For 13 crystals of space group Pm-3m that contain tellurium we calculated Poisson's ratio and shear modulus with PET-OMAD-S, using UPET, and collected the results in the table.

| crystal | Poisson's ratio | shear modulus (GPa) |
|---|---|---|
| La3PbTe4 | 0.397 | 14 |
| LaPb3Te4 | 0.358 | 14 |
| Ba3PbTe4 | 0.287 | 16 |
| BaPb3Te4 | 0.308 | 18 |
| SrPb3Te4 | 0.273 | 19 |
| Ba4TeSe3 | 0.273 | 19 |
| Sr3PbTe4 | 0.259 | 20 |
| Sr3SnTe4 | 0.261 | 21 |
| Sr4Te3Se | 0.258 | 22 |
| Ca3PbTe4 | 0.257 | 23 |
| Sr4TeSe3 | 0.261 | 26 |
| Ca4TeSe3 | 0.232 | 30 |
| Mg4TeS3 | 0.227 | 43 |

There is a tendency for the shear modulus to be lower in crystals whose Poisson's ratio is higher. Sr4TeSe3 and Sr4Te3Se go against this. The Poisson's ratio is 0.261 for Sr4TeSe3 and 0.258 for Sr4Te3Se, while the shear modulus is 26 GPa for Sr4TeSe3 and 22 GPa for Sr4Te3Se, so Sr4TeSe3 has the higher shear modulus despite its higher Poisson's ratio. The shear modulus drops steadily along Ca4TeSe3 30 GPa, Sr4TeSe3 26 GPa, Ba4TeSe3 19 GPa, where a single element is replaced by the next one down its group.